Calculated density and c-axis phonon-limited resistivity at 300 K for crystals of space group P-6m2 that contain nitrogen

Here we look at 12 crystals of space group P-6m2 that contain nitrogen. Their density and c-axis phonon-limited resistivity at 300 K were calculated with r2SCAN, using the unnamed plane-wave code, and are given in the table.

```
crystal,density (g/cm³),c-axis phonon-limited resistivity at 300 K (μΩ cm)
Ti4AlSiN2,4.505,61.5
ZrTiN2,6.432,12.2
Nb4AlSiN2,6.896,388.2
Nb2VCN2,7.419,94.2
TiMo2CN2,7.751,137.1
VMoN2,7.803,162.8
TaNb2CN2,10.201,117.7
ZrTaN2,11.092,17.6
Ti2W3N5,11.962,73.1
Ta3MoN4,13.605,34.2
Hf2TaN3,13.974,88.5
TaW2CN2,15.617,16.8
```

The highest density we found belongs to TaW2CN2, at 15.617 g/cm³. The lowest belongs to Ti4AlSiN2, at 4.505 g/cm³. Comparing the density with the c-axis phonon-limited resistivity at 300 K does not show a clear pattern for these crystals. For the 5 crystals in the table that contain tantalum, the mean density comes to 12.898 g/cm³. For all the others it is 7.538 g/cm³.